# Crystals that contain iron: calculated maximum atomic spin moments

We calculated the maximum atomic spin moments of 18 crystals that contain iron with r2SCAN in VASP. The table gives the values. Before these calculations, the structures were relaxed with PBE+U. The mean atomic mass in the table was not a result of the calculations but followed from the formula of each crystal.

| crystal | max. spin moment of an atom (μB) | mean atomic mass (u) |
|---|---|---|
| Rb2MnFeF6 (P4/mmm) | 4.59 | 40 |
| Rb2FeAgF6 (I4/mmm) | 4.25 | 45 |
| Li6Fe5NiO12 (C2/m) | 4.12 | 24 |
| Li2Fe2SeO6 (C2/m) | 4.05 | 27 |
| Sc2Cr2Fe2O9 (Pbam) | 4.03 | 30 |
| Mg2VFeO5 (C2) | 4.02 | 26 |
| Mn2In3FeO9 (Cmc2_1) | 3.97 | 44 |
| Ba2FeMoO6 (Fm-3m) | 3.92 | 52 |
| Sr5CrFe2O10 (Fmm2) | 3.90 | 42 |
| MnFeCuO4 (Cmcm) | 3.90 | 34 |
| BaVFeO4 (Cm) | 3.86 | 44 |
| CaFe3Ru4O12 (Im-3) | 3.84 | 40 |
| Rb4Fe2O5 (C2/c) | 3.84 | 49 |
| K2FeSn2O6 (C222_1) | 3.70 | 42 |
| Ba2GaFeF9 (P2_1) | 3.68 | 44 |
| Sr3Ta2FeO9 (C2) | 3.65 | 55 |
| Na6Fe5Ag2O10 (P1) | 3.64 | 34 |
| K2FeSi2O6 (C222_1) | 3.58 | 26 |

Within this set, knowing the maximum atomic spin moment of a crystal said little about its mean atomic mass. A nearly equal maximum atomic spin moment did not mean a similar mean atomic mass: Ba2FeMoO6 (3.92 μB) and MnFeCuO4 (3.90 μB) gave a mean atomic mass of 52 u and 34 u, respectively.